Mean nearest-neighbour distance and formation energy of crystals that contain indium

Table of mean nearest-neighbour distance and formation energy, calculated with PET-MAD-S 1.6 in UPET 0.3.1, covering 17 crystals that contain indium.

```
crystal,mean nearest-neighbour distance (Å),formation energy (eV/atom)
In3BN4 (Pm),1.873,-0.049
AlGa2In3N6 (Amm2),2.099,-0.155
In6SbN5 (Cm),2.212,0.064
ZrHf3In4N8 (I4mm),2.276,-0.875
YSc2InN4 (I4/mmm),2.301,-1.541
Ga3InAs4 (Cm),2.478,-0.398
LiIn2Cu3 (P-3m1),2.517,0.074
In5As2P3 (R3m),2.577,-0.372
GaInSe2 (I222),2.671,-0.512
Mg6Zn5In (Imm2),2.679,-0.038
Al2Ga2InSb5 (R3m),2.680,-0.234
Al5InSb6 (Pm),2.681,-0.254
In3AuP4 (Pmmm),2.733,0.283
ScInCu2 (Heusler),2.751,-0.358
InAg3 (P-3m1),2.901,0.026
GaIn6Te6Se (R3m),3.043,-0.395
In7Bi (P-6m2),3.339,0.035
```

Plotted against the mean nearest-neighbour distance, the formation energy would show no clear pattern for these entries. Range of mean nearest-neighbour distance: from 1.873 Å for In3BN4 up to 3.339 Å for In7Bi.